### Calculated mean nearest-neighbour distance and density for crystals that contain oxygen

The table below lists the mean nearest-neighbour distance and density of 15 crystals that contain oxygen, calculated with SevenNet-0+D3(BJ) in SevenNet 0.13.0.

| crystal | structure | mean nearest-neighbour distance (Å) | density (g/cm³) |
|---|---|---|---|
| LiNO3 | R-3c | 1.442 | 2.376 |
| Al2SiO5 | P-1 | 1.726 | 3.625 |
| KCdCO3F | P-6m2 | 1.774 | 3.857 |
| TiWO5 | I4mm | 1.870 | 4.171 |
| NaNbO3 | Amm2 | 2.029 | 4.242 |
| Mg2Zn2SiGeO8 | Cm | 1.784 | 4.243 |
| NaLiTaNbO6 | Cm | 1.927 | 4.285 |
| Zr2TeO3 | Pmm2 | 2.169 | 5.057 |
| ZrCuMoO6 | P4_2nm | 1.973 | 5.408 |
| ZrHfGe2O8 | C222 | 1.943 | 5.940 |
| BaZrO3 | cubic perovskite | 2.291 | 6.060 |
| Ga2O3 | R-3c | 1.941 | 6.297 |
| LiHf2BiO6 | P4/mmm | 2.193 | 8.214 |
| CaHf2PbO6 | Imm2 | 2.149 | 8.695 |
| HfO2 | P4_2/nmc | 2.066 | 10.570 |

Crystals with a larger mean nearest-neighbour distance generally had a higher density as well. Against the tendency, Zr2TeO3 shows a larger mean nearest-neighbour distance than Ga2O3 (2.169 Å vs. 1.941 Å), while its density is lower (5.057 g/cm³ vs. 6.297 g/cm³). The 4 crystals that contain hafnium had a mean density of 8.355 g/cm³, the others one of 4.511 g/cm³. The density was highest for HfO2 (10.570 g/cm³) and lowest for LiNO3 (2.376 g/cm³). Similar mean nearest-neighbour distance did not mean similar density here: Zr2TeO3 and CaHf2PbO6 had 2.169 Å and 2.149 Å, but 5.057 g/cm³ and 8.695 g/cm³.